This table gives the band gaps of 18 crystals that contain magnesium. The figures were calculated, using r2SCAN within VASP 6.6.1. Before these calculations, the structures were relaxed using LDA, which is not the method used for the values here. Unlike the other columns, the mean atomic mass is fixed by the formula and was not computed.

```
crystal	structure	band gap (eV)	mean atomic mass (u)
MgZnF4	Cmmm	5.83	27.61
MgHf2ZnO6	R3	5.21	54.27
MgS	P4_2/mnm	4.21	28.18
Mg2TiO4	P4_122	4.07	22.92
MgZnO2	R-3m	3.59	30.42
MgTi2O5	Cmcm	3.28	25.00
MgGaInO4	R3m	2.96	38.98
MgZnSn2O6	R3	2.87	42.31
Mg6ZnCdO8	Cmmm	2.64	28.23
MgZnO2	Cmmm	2.63	30.42
MgZnSe2	R3m	2.41	61.91
MgZn4CdS6	R3m	2.36	49.22
MgCdSe2	R3m	2.02	73.66
MgMoN2	P6_3/mmc	1.08	37.07
MgSn2O4	Imma	1.00	46.53
Mg5CdTe6	C2	0.83	83.29
MgTl3	P6_3/mmc	0.00	159.36
YMgGa	P-62m	0.00	60.98
```

The mean atomic mass and the band gap tend to move in opposite directions: a higher mean atomic mass mostly goes with a smaller band gap. One case running against this is MgHf2ZnO6, whose mean atomic mass (54.27 u) exceeds that of Mg6ZnCdO8 (28.23 u) while its band gap (5.21 eV) is larger than that of Mg6ZnCdO8 (2.64 eV). The mean atomic mass hardly separates MgZnSe2 (61.91 u) from YMgGa (60.98 u). The band gap, by contrast, does: 2.41 eV against 0.00 eV.